Results for films with (010) faces: density of states near the Fermi level and surface energy

Below are density of states near the Fermi level and surface energy for 11 films with (010) faces, as obtained from calculations with LDA in GPAW 26.7.0.

| crystal | crystal structure | film | DOS within 0.2 eV of the Fermi level (states/eV per atom) | surface energy (J/m²) |
|---|---|---|---|---|
| RbKRe4As4(010) | C2/m | 5.9 Å | 0.979 | 1.588 |
| TiCoNi2Si2(010) | Pmc2_1 | 13.7 Å | 0.825 | 2.648 |
| WP2(010) | Cmc2_1 | 5.5 Å | 0.813 | 1.778 |
| VRuO4(010) | Cmmm | 13.1 Å | 0.641 | 0.969 |
| Si4GeC(010) | Imm2 | 5.4 Å | 0.452 | 1.501 |
| PdPTe(010) | Cm | 9.1 Å | 0.446 | 0.846 |
| CoNiSiGe(010) | Pmc2_1 | 5.7 Å | 0.435 | 2.585 |
| TiO(010) | C2/m | 8.2 Å | 0.410 | 1.554 |
| ZrAs2(010) | Pnma | 3.6 Å | 0.409 | 1.269 |
| PdPtSi2(010) | P2_1/m | 7.1 Å | 0.367 | 1.784 |
| ZnAg3(010) | C2/m | 8.5 Å | 0.318 | 1.365 |

The density of states near the Fermi level ranges from 0.318 states/eV per atom for ZnAg3(010) to 0.979 states/eV per atom for RbKRe4As4(010). Within this set, density of states near the Fermi level does not follow surface energy in any clear way. With almost equal surface energy values, 1.778 J/m² for WP2(010) and 1.784 J/m² for PdPtSi2(010), the two differ clearly in density of states near the Fermi level: 0.813 states/eV per atom against 0.367 states/eV per atom.